This entry collects the gap between filled and empty levels, outward shift of the neighbours and maximum shift of a host atom of 8 platinum vacancies. The values are results of PBE calculations performed with GPAW 26.7.0.

```
crystal,crystal structure,defect,gap between filled and empty levels (eV),mean outward shift of neighbours (Å),max. shift of a host atom (Å)
CdPtF6,R-3,"Pt vacancy, cell of 31 atoms",0.0,0.4,0.5
K2PtBr4,P4/mmm,"Pt vacancy, +2.4% biaxial strain in the (001) plane, cell of 27 atoms",0.0,0.4,0.4
Pt4SeS7,–,"Pt vacancy (next to 6 S), sheet, cell of 35 atoms",0.2,0.3,0.3
K2Pt4Se3S3,Cm,"Pt vacancy (site 3 of 3), cell of 23 atoms",0.1,0.2,0.6
PtSiS,P2_13,"Pt vacancy, cell of 23 atoms",0.4,0.0,0.1
PtSe2,–,"Pt vacancy, sheet, cell of 35 atoms",0.5,-0.1,0.7
TiPtSi,half-Heusler,"Pt vacancy, cell of 23 atoms",0.6,-0.1,0.3
TiPtGe,half-Heusler,"Pt vacancy, cell of 23 atoms",0.6,-0.1,0.2
```

In general, a larger gap between filled and empty levels is accompanied by a smaller outward shift of the neighbours, though the relation is not strict. An exception is found in the Pt vacancy in Pt4SeS7 and the Pt vacancy in K2Pt4Se3S3. The gap between filled and empty levels of the Pt vacancy in Pt4SeS7 is larger (0.2 eV against 0.1 eV), but its outward shift of the neighbours, at 0.3 Å, is larger than that of the Pt vacancy in K2Pt4Se3S3, at 0.2 Å.